# Formation energy, mean nearest-neighbour distance and density for a set of crystals that contain bismuth

This table holds calculated values for 10 crystals that contain bismuth. It gives their formation energy, mean nearest-neighbour distance and density. rev-vdW-DF2 in VASP 6.6.1 was used. The column for mean atomic mass follows directly from each formula.

\begin{tabular}{lrrrr}
\hline
crystal & formation energy (eV/atom) & mean nearest-neighbour distance (Å) & density (g/cm³) & mean atomic mass (u) \\
\hline
PbBi2Te4 (R3m) & -0.25 & 3.107 & 7.72 & 162.22 \\
GeSnBi2Te5 (R3m) & -0.19 & 3.030 & 6.96 & 138.59 \\
BiSbTe2Se (P2/m) & -0.24 & 3.026 & 6.87 & 132.98 \\
InGe2BiTe5 (P-3m1) & -0.16 & 2.951 & 6.72 & 123.01 \\
Bi2TeS2 (I4\_1md) & -0.15 & 2.718 & 6.38 & 121.94 \\
GeSnBi2Se5 (R3m) & -0.34 & 2.834 & 6.65 & 111.57 \\
GeSnBi2S5 (R3m) & -0.42 & 2.709 & 5.68 & 85.51 \\
BiSbS3 (P3m1) & -0.40 & 2.750 & 5.51 & 85.38 \\
AgBiSCl2 (Cmcm) & -0.75 & 2.654 & 5.83 & 83.96 \\
AgBiHN (R3m) & 0.57 & 2.119 & 8.67 & 82.97 \\
\hline
\end{tabular}

The largest value of the mean nearest-neighbour distance is 3.107 Å, for PbBi2Te4. The smallest is 2.119 Å, for AgBiHN. Crystals with a higher mean atomic mass mostly have a larger mean nearest-neighbour distance.

The tendency does not hold for Bi2TeS2 and GeSnBi2Se5. The mean atomic mass of Bi2TeS2 is higher (121.94 u, against 111.57 u for GeSnBi2Se5). Its mean nearest-neighbour distance is smaller (2.718 Å, against 2.834 Å). The mean atomic mass of AgBiSCl2 is 83.96 u, that of AgBiHN is 82.97 u. These are almost equal. The mean nearest-neighbour distance, however, is 2.654 Å for AgBiSCl2 and 2.119 Å for AgBiHN. Consider GeSnBi2S5 2.709 Å, GeSnBi2Se5 2.834 Å, GeSnBi2Te5 3.030 Å. One element goes down a group from each crystal to the next. The mean nearest-neighbour distance rises every time.